Below are the work function and density of states near the Fermi level of 14 films with (11-20) faces, all calculated in CP2K 2026.2 at the PBE level. Each structure was first relaxed with PBEsol.

```
crystal            crystal structure                    film  work function (eV)  DOS within 0.2 eV of the Fermi level (states/eV per atom)
HfNbCN(11-20)                    R3m                   7.9 Å                3.45                                                       0.41
PdIr(11-20)                     R-3m                   6.8 Å                4.70                                                       1.74
ScAl2P3(11-20)                 P-6m2                   7.2 Å                4.88                                                       0.28
NiPd2IrSi2(11-20)               P3m1                   5.9 Å                4.83                                                       0.51
TiTaCN(11-20)                    R3m                   9.2 Å                3.62                                                       0.34
PdSe(11-20)                NiAs type                   5.7 Å                4.91                                                       0.52
BaZrPI(11-20)                    R3m                   4.1 Å                2.42                                                       1.12
WMoN2(11-20)                    P3m1                   8.7 Å                4.20                                                       0.55
ZrTiN2(11-20)                  P-6m2                   6.1 Å                3.40                                                       0.57
BaPtSb(11-20)                  P-6m2                   6.8 Å                3.36                                                       0.94
TiTaC(11-20)                       –  9 Å, Ta at the surface                3.36                                                       0.76
Nb2WB6(11-20)                      –   9 Å, W at the surface                5.38                                                       0.39
TiB2(11-20)                   P6/mmm                  10.6 Å                4.71                                                       0.45
Y(11-20)                         hcp                   9.0 Å                2.94                                                       1.92
```

In most pairs of crystals, the one with the larger work function has the lower density of states near the Fermi level. PdSe(11-20) goes against this: its work function is larger than that of TiTaCN(11-20) (4.91 eV against 3.62 eV), yet its density of states near the Fermi level is higher (0.52 states/eV per atom against 0.34 states/eV per atom). PdIr(11-20) and ZrTiN2(11-20) form one more exception, as PdIr(11-20) has the larger work function of the two (4.70 eV and 3.40 eV) but a higher density of states near the Fermi level (1.74 states/eV per atom and 0.57 states/eV per atom). The highest density of states near the Fermi level belongs to Y(11-20) (1.92 states/eV per atom), the lowest to ScAl2P3(11-20) (0.28 states/eV per atom). Similar in work function, at 4.70 eV and 4.71 eV, PdIr(11-20) and TiB2(11-20) differ clearly in density of states near the Fermi level, at 1.74 states/eV per atom and 0.45 states/eV per atom.